# Table of Poisson's ratio, Debye temperature and volume per atom for crystals that contain titanium

The table lists the Poisson's ratio, Debye temperature and volume per atom of 8 crystals that contain titanium, all calculated with PET-OMat-S in UPET.

| crystal | structure | Poisson's ratio | elastic Debye temperature (K) | volume per atom (Å³) |
|---|---|---|---|---|
| TiInAs2 | P3m1 | 0.43 | 145 | 27.1 |
| TiTa3P4 | Pm-3m | 0.31 | 374 | 16.0 |
| TiTaRu2 | P2/m | 0.40 | 270 | 15.9 |
| TiZn2 | cubic Laves | 0.24 | 418 | 15.2 |
| TiCr2Mo | Heusler | 0.38 | 376 | 13.7 |
| Ti4Ni7Ge6 | Im-3m | 0.33 | 390 | 13.5 |
| TiO | Pm-3m | 0.25 | 759 | 11.3 |
| HfTi5W2C8 | C2/m | 0.22 | 691 | 10.5 |

In general, the Poisson's ratio is lower where the Debye temperature is higher, though not in every case. The tendency does not hold for TiCr2Mo and TiTa3P4. The Debye temperature of TiCr2Mo is higher (376 K against 374 K), but its Poisson's ratio is higher (0.38 against 0.31).